The following table contains the band gap and bulk modulus of 11 crystals of three elements. All values are calculated, using PBE in the unnamed plane-wave code. It is known that PBE tends to give band gaps below the measured values.

```
crystal         structure  band gap (eV)  bulk modulus (GPa)
RbCaF3   cubic perovskite           6.41                  47
LiAlO2               R-3m           6.17                 136
MgO2H2              P-3m1           4.15                  28
TlCdF3   cubic perovskite           3.79                  57
LiGeN              P6_3mc           1.45                  65
LiInTe2      chalcopyrite           1.39                  23
ZnSnP2              I-42d           0.68                  65
CsSnBr3             Pm-3m           0.64                  19
ZrTeSe             P4/nmm           0.14                  57
CoPtO2               R-3m           0.00                 226
CuInS2       chalcopyrite           0.00                  65
```

The bulk modulus ranges from 19 GPa for CsSnBr3 to 226 GPa for CoPtO2. No clear relation between the bulk modulus and the band gap is apparent in this table. Of the crystals in the table, 3 contain oxygen. Their mean bulk modulus is 130 GPa, while that of the other crystals is 50 GPa.